Table of outward shift of the neighbours, maximum shift of a host atom and defect formation energy for point defects in crystals that contain zinc

For 8 point defects in crystals that contain zinc I computed outward shift of the neighbours, maximum shift of a host atom and defect formation energy at the PBEsol level in VASP. The table gives the values.

```
crystal     crystal structure                                                                                defect  mean outward shift of neighbours (Å)  max. shift of a host atom (Å)  defect formation energy (eV)
MgZn2O3                  P3m1                                             O vacancy (site 4 of 6), cell of 35 atoms                                -0.227                            0.3                          3.83
ZnSiO3                    R32                                                   Zn-on-Si antisite, cell of 40 atoms                                 0.192                            0.3                          6.20
CdZnS2                   P3m1                                     Zn-on-Cd antisite (site 3 of 3), cell of 36 atoms                                -0.162                            0.2                         -0.49
Zn3CdSn2O8               Imm2                                                   Cd-on-Sn antisite, cell of 28 atoms                                 0.133                            0.2                          4.71
ZnWO4                    P2/c                                                    W-on-Zn antisite, cell of 24 atoms                                -0.089                            0.1                          1.98
ZnS                    P6_3mc  Zn vacancy (site 1 of 2), +1.6% biaxial strain in the (0001) plane, cell of 31 atoms                                -0.026                            0.1                          4.11
ZnCu6Ge                 P-6m2                                     Zn-on-Cu antisite (site 2 of 2), cell of 24 atoms                                 0.016                            0.1                          0.00
SrZn2P2                 P-3m1                                                          Sr vacancy, cell of 29 atoms                                 0.008                            0.0                          4.38
```

The largest value of outward shift of the neighbours in this set, 0.192 Å, is that of the Zn-on-Si antisite in ZnSiO3. The smallest, -0.227 Å, is that of the O vacancy in MgZn2O3. Sorting by outward shift of the neighbours shows a tendency: the crystals with a larger outward shift of the neighbours mostly have a higher defect formation energy. This does not hold for the Zn-on-Cu antisite in ZnCu6Ge and the O vacancy in MgZn2O3. Although the Zn-on-Cu antisite in ZnCu6Ge has the larger outward shift of the neighbours (0.016 Å against -0.227 Å), its defect formation energy of 0.00 eV is lower than that of the O vacancy in MgZn2O3, 3.83 eV.

I treat the defects as neutral and give their energies for exchange of atoms with the pure elements.